## Films that contain tantalum: surface energy and mean nearest-neighbour distance

We ran PET-OMat-S calculations in UPET on 13 films that contain tantalum, and what you see in the table are the resulting surface energy and mean nearest-neighbour distance.

```
crystal           crystal structure    film  surface energy (J/m²)  mean nearest-neighbour distance (Å)
Ta6Mo(001)                     C2/m   7.2 Å                   2.70                                2.734
TiTaAl4(010)                   Amm2   3.9 Å                   1.75                                2.720
Ta4W(100)                      I4/m   3.6 Å                   2.83                                2.663
Ta2NbSi2Ge4(001)               C222  13.4 Å                   1.40                                2.618
TaNbW2Si8(010)                 Cmm2  12.0 Å                   2.03                                2.568
TaAgS3(110)                    Cmcm   6.6 Å                   0.62                                2.423
Ta2NbC3(001)                   Immm  19.0 Å                   2.91                                2.207
TaNbCN(11-20)                   R3m   4.7 Å                   2.54                                2.143
TaAlSiC(11-20)                  R3m   6.1 Å                   1.62                                2.121
TiTaC(11-20)                   P3m1  10.7 Å                   2.84                                2.102
TaN(10-10)                    P-62m   7.6 Å                   2.13                                2.084
MgTa2O6(001)               P4_2/mnm   4.6 Å                   2.49                                1.880
LaTi2TaO8(100)                I-4m2   3.5 Å                   0.57                                1.864
```

Among these crystals, Ta6Mo(001) has the largest mean nearest-neighbour distance, 2.734 Å, while LaTi2TaO8(100) has the smallest, 1.864 Å. For mean nearest-neighbour distance and surface energy, there's no clear pattern across the table. If you look at Ta6Mo(001) and TiTaAl4(010), the mean nearest-neighbour distance is close, 2.734 Å versus 2.720 Å, but the surface energy is 2.70 J/m² versus 1.75 J/m², which is a clear difference.